### Elastic constant C11, elastic constant C33, elastic constant C12 and mean nearest-neighbour distance of crystals of three elements

This table covers 8 crystals of three elements. Listed are elastic constant C11, elastic constant C33, elastic constant C12 and mean nearest-neighbour distance, calculated at the PET-OMat-S+D3(BJ) level with UPET.

```
crystal,C11 (GPa),C33 (GPa),C12 (GPa),mean nearest-neighbour distance (Å)
MgGeN2 (R-3m),439.19,435,97.8,2.078
AlGa4P5 (R3m),159.48,170,50.6,2.357
AlInS3 (R3c),148.17,117,72.2,2.417
Si3Ge6Sn5 (R3m),98.60,112,28.5,2.522
WMoO4 (P-6m2),543.83,112,198.9,2.056
Zn2HgTe3 (P3m1),69.95,82,30.7,2.668
Ga2TeSe (P-3m1),78.67,38,21.4,2.516
CdPbI4 (P3m1),28.38,21,11.9,3.121
```

At the top of the mean nearest-neighbour distance range is CdPbI4 with 3.121 Å. At the bottom is WMoO4 with 2.056 Å. The table shows a tendency for mean nearest-neighbour distance to be smaller where elastic constant C11 is higher. Compare Si3Ge6Sn5 and Ga2TeSe: Si3Ge6Sn5 has the higher elastic constant C11 (98.60 GPa, 78.67 GPa), yet its mean nearest-neighbour distance of 2.522 Å is larger than that of Ga2TeSe, 2.516 Å.